Table of minimum optical phonon frequency and formation energy for crystals that contain sodium

This table gives the minimum optical phonon frequency and formation energy of 12 crystals that contain sodium. The values are results of calculations with MACE-MPA-0 in MACE.

```
crystal             min. optical phonon at Γ (cm⁻¹)  formation energy (eV/atom)
NaS4I (I4_1/amd)                               -147                      -0.121
NaLaTa2O6 (Fm-3m)                              -127                      -2.883
NaFe2S4 (P2/m)                                 -104                      -0.539
NaInO (P-42m)                                   -96                      -0.843
NaSn2BiO6 (P4mm)                                -73                      -1.612
NaLaHf2Te6 (Amm2)                               -68                      -0.820
Na5Ag3O4 (I4/mmm)                                28                      -0.928
Na5Sr2As3 (I4/mmm)                               33                      -0.595
NaBiSe2 (R3m)                                    42                      -0.583
NaCu3SO (R3m)                                    46                      -0.546
NaSn3 (Cu3Au type)                               47                      -0.114
NaLiIr2O6 (R3)                                  119                      -1.185
```

Knowing the minimum optical phonon frequency of a crystal in this table does not tell us much about its formation energy. The minimum optical phonon frequency reaches its maximum for NaLiIr2O6 and its minimum for NaS4I. The two values are 119 cm⁻¹ and -147 cm⁻¹. By convention, imaginary phonon frequencies appear in the table with a negative sign. Such a frequency means that this form of the structure is not stable.